Computed work function and density of states near the Fermi level for films with (110) faces

The table lists 15 films with (110) faces with their work function and density of states near the Fermi level. All values were calculated with vdW-DF-C09 in SIESTA 5.4.2. The crystal structures were relaxed beforehand with another method, PBEsol.

```json
[
  {"crystal": "VPtSi(110)", "crystal structure": "–", "film": "8 Å, Si at the surface", "work function (eV)": 4.45, "DOS within 0.2 eV of the Fermi level (states/eV per atom)": 0.87},
  {"crystal": "CoPtSiGe(110)", "crystal structure": "P4mm", "film": "4.6 Å", "work function (eV)": 5.01, "DOS within 0.2 eV of the Fermi level (states/eV per atom)": 0.83},
  {"crystal": "NbV2Pt2Si(110)", "crystal structure": "–", "film": "8 Å, Nb at the surface", "work function (eV)": 3.99, "DOS within 0.2 eV of the Fermi level (states/eV per atom)": 1.10},
  {"crystal": "TiSi2(110)", "crystal structure": "Fddd", "film": "8.2 Å", "work function (eV)": 3.90, "DOS within 0.2 eV of the Fermi level (states/eV per atom)": 0.55},
  {"crystal": "Pd(110)", "crystal structure": "fcc", "film": "11.0 Å", "work function (eV)": 4.81, "DOS within 0.2 eV of the Fermi level (states/eV per atom)": 2.17},
  {"crystal": "NiPt(110)", "crystal structure": "P4/mmm", "film": "5.7 Å", "work function (eV)": 5.20, "DOS within 0.2 eV of the Fermi level (states/eV per atom)": 1.76},
  {"crystal": "Mn2NiPd(110)", "crystal structure": "P4/mmm", "film": "8.1 Å", "work function (eV)": 4.40, "DOS within 0.2 eV of the Fermi level (states/eV per atom)": 0.55},
  {"crystal": "Al2CoAg(110)", "crystal structure": "P4/mmm", "film": "8.1 Å", "work function (eV)": 4.62, "DOS within 0.2 eV of the Fermi level (states/eV per atom)": 0.48},
  {"crystal": "GaCoAgAu(110)", "crystal structure": "P4mm", "film": "6.1 Å", "work function (eV)": 4.63, "DOS within 0.2 eV of the Fermi level (states/eV per atom)": 0.71},
  {"crystal": "W5Mo2(110)", "crystal structure": "C2/m", "film": "8.6 Å", "work function (eV)": 4.26, "DOS within 0.2 eV of the Fermi level (states/eV per atom)": 0.84},
  {"crystal": "TiMoN(110)", "crystal structure": "I4_1md", "film": "5.9 Å", "work function (eV)": 3.26, "DOS within 0.2 eV of the Fermi level (states/eV per atom)": 0.95},
  {"crystal": "PdPtSiGe(110)", "crystal structure": "Pmc2_1", "film": "9.3 Å", "work function (eV)": 4.80, "DOS within 0.2 eV of the Fermi level (states/eV per atom)": 0.35},
  {"crystal": "TaC(110)", "crystal structure": "rock salt", "film": "9.4 Å", "work function (eV)": 3.93, "DOS within 0.2 eV of the Fermi level (states/eV per atom)": 0.35},
  {"crystal": "MoSiGe(110)", "crystal structure": "I4mm", "film": "4.6 Å", "work function (eV)": 4.25, "DOS within 0.2 eV of the Fermi level (states/eV per atom)": 0.72},
  {"crystal": "Al5Ni7Pt2(110)", "crystal structure": "–", "film": "14 Å, Pt at the surface", "work function (eV)": 5.08, "DOS within 0.2 eV of the Fermi level (states/eV per atom)": 0.55}
]
```

At the top of the range in work function is NiPt(110), with 5.20 eV. At the bottom is TiMoN(110), with 3.26 eV. The work function does not follow the density of states near the Fermi level in any clear way here. The 3 crystals that contain molybdenum have a mean work function of 3.92 eV. The others have a mean of 4.57 eV.